In this example, 6 crystals with the bcc structure are compared. Their lattice parameter a, density and Fermi velocity were calculated with MS2, using VASP 6.6.1.

```
crystal	a (Å)	density (g/cm³)	mean Fermi velocity (×10⁵ m/s)
Bi	3.91	11.7	14.17
Sc	3.69	3.0	2.29
As	3.29	7.0	15.41
Ti	3.24	4.7	2.97
Au	3.24	19.3	14.30
V	2.97	6.4	4.00
```

Of all crystals in the table, Au has the highest density, 19.3 g/cm³, while Sc has the lowest density, 3.0 g/cm³. A higher density mostly goes with a higher Fermi velocity in this table, but not in every case. Not all crystals follow the trend, as Bi and As show. The density is higher for Bi (11.7 g/cm³ versus 7.0 g/cm³), but the Fermi velocity of Bi, 14.17 ×10⁵ m/s, is lower than that of As, 15.41 ×10⁵ m/s.